Listed below are 7 crystals of space group R-3c together with their band gap and lattice parameter c. All values were obtained from rev-vdW-DF2 calculations performed in CP2K 2026.2.

| crystal | band gap (eV) | c (Å) |
|---|---|---|
| Sc2O3 | 4.2 | 14.2190 |
| MgCO3 | 5.0 | 15.1152 |
| Lu2O3 | 3.8 | 14.6574 |
| Ga2O3 | 2.2 | 13.5367 |
| In2O3 | 0.8 | 14.6647 |
| LiNbO3 | 2.4 | 13.7310 |
| Al2O3 | 5.9 | 13.0608 |

The lattice parameter c ranges from 13.0608 Å for Al2O3 to 15.1152 Å for MgCO3. These data do not suggest a clear dependence of the lattice parameter c on the band gap. For Al2O3 13.0608 Å, Ga2O3 13.5367 Å, In2O3 14.6647 Å, where one element descends its group, every step brings an increase in the lattice parameter c.